For 6 crystals that contain oxygen, the basal-plane lattice thermal conductivity at 300 K and minimum direct gap were calculated with PBEsol, using the unnamed code, and are listed below.

```
crystal  structure  basal-plane lattice thermal conductivity at 300 K (W/(m K))  minimum direct gap (eV)
CO2       P4_12_12                                                         44.0                      6.8
Al2O3         R-3c                                                         33.3                      6.0
YPO4      I4_1/amd                                                         13.5                      6.1
ScPO4     I4_1/amd                                                         13.5                      5.0
LiIO3         P6_3                                                          2.2                      3.6
NaIO3         P6_3                                                          1.5                      4.0
```

Ordering the crystals by basal-plane lattice thermal conductivity at 300 K shows that the minimum direct gap is generally larger where the basal-plane lattice thermal conductivity at 300 K is higher. Al2O3 and YPO4 depart from this tendency. The basal-plane lattice thermal conductivity at 300 K of Al2O3 is higher (33.3 W/(m K) against 13.5 W/(m K)), but its minimum direct gap is smaller (6.0 eV against 6.1 eV). The minimum direct gap is largest for CO2, at 6.8 eV, and smallest for LiIO3, at 3.6 eV.